For 14 crystals that contain niobium, formation energies were calculated with rev-vdW-DF2 using VASP 6.6.1. The results are given below. The mean atomic mass is not a calculated result. It follows from the chemical formula.

| crystal | mean atomic mass (u) | formation energy (eV/atom) |
|---|---|---|
| NbS2 (R3m) | 52 | -1.2154 |
| TiNbPb2O6 (Pmm2) | 65 | -2.3886 |
| TaNbS4 (P-6m2) | 67 | -1.2030 |
| NbWS4 (Cm) | 67 | -1.0890 |
| HfNb3Si4 (Pm) | 71 | -0.5989 |
| TiNbSe4 (P-6m2) | 76 | -0.9581 |
| NbCoSe4 (P-6m2) | 78 | -0.5239 |
| NbW3Se2S6 (Pm) | 83 | -0.7898 |
| NbMo3Se8 (P-6m2) | 84 | -0.7213 |
| Nb4Se3 (R-3m) | 87 | -0.2702 |
| Nb2CuRu (P4/mmm) | 88 | -0.0197 |
| NbW3TeSe4S3 (Cm) | 99 | -0.7038 |
| NbMo2Te4Se2 (P3m1) | 106 | -0.4518 |
| NbSnTe4 (P-6m2) | 120 | -0.1688 |

The data show a tendency for mean atomic mass to increase with formation energy: entries with a higher formation energy mostly have a higher mean atomic mass. The tendency does not hold for HfNb3Si4 compared with NbW3Se2S6. With formation energy values of -0.5989 eV/atom and -0.7898 eV/atom, their mean atomic masses are 71 u and 83 u, so the mean atomic mass of HfNb3Si4 is lower. NbCoSe4 and NbMo3Se8 also depart from the tendency. NbCoSe4 has the higher formation energy, -0.5239 eV/atom compared with -0.7213 eV/atom, but its mean atomic mass of 78 u is lower than the 84 u of NbMo3Se8.